Computed maximum atomic spin moment and maximum gap near the Fermi level of point defects in crystals that contain indium

For 8 point defects in crystals that contain indium, I calculated the maximum atomic spin moment and maximum gap near the Fermi level with RPBE in SIESTA, and the results are in the table below. Before these calculations, I relaxed the structures with PBE.

| crystal | crystal structure | defect | max. spin moment of an atom (μB) | max. gap near the Fermi level (eV) |
|---|---|---|---|---|
| AlGa2InO6 | R3 | Zn-doped, cell of 40 atoms | 0.1 | 2.55 |
| LuGaIn2O6 | R3 | Ga vacancy, cell of 39 atoms | 0.4 | 1.87 |
| Ga5InAsP5 | P3m1 | 5% Ti | 0.8 | 0.32 |
| Al2InN3 | Cmc2_1 | 16.7% C | 0.5 | 1.66 |
| AlInO3 | R3m | In interstitial, cell of 36 atoms | 0.2 | 1.45 |
| InAlN2 | Pmn2_1 | In vacancy, cell of 31 atoms | 0.7 | 0.71 |
| Ga4InN5 | R3m | Ga vacancy (site 4 of 4), cell of 29 atoms | 0.6 | 0.21 |
| Ga3InN4 | Pm | Ga vacancy (site 3 of 3), cell of 31 atoms | 0.6 | 0.80 |

Looking at maximum gap near the Fermi level, Zn-doped AlGa2InO6 comes out highest at 2.55 eV and the Ga vacancy in Ga4InN5 lowest at 0.21 eV. Broadly speaking, a crystal with a larger maximum gap near the Fermi level has a smaller maximum atomic spin moment, but the pattern is not strict. The In vacancy in InAlN2 doesn't follow this. Its maximum gap near the Fermi level is larger than that of the Ga vacancy in Ga4InN5 (0.71 eV against 0.21 eV), yet its maximum atomic spin moment, 0.7 μB, is larger than the 0.6 μB of the Ga vacancy in Ga4InN5. Taking the 3 crystals that contain oxygen, the mean maximum gap near the Fermi level is 1.96 eV, against 0.74 eV for the rest.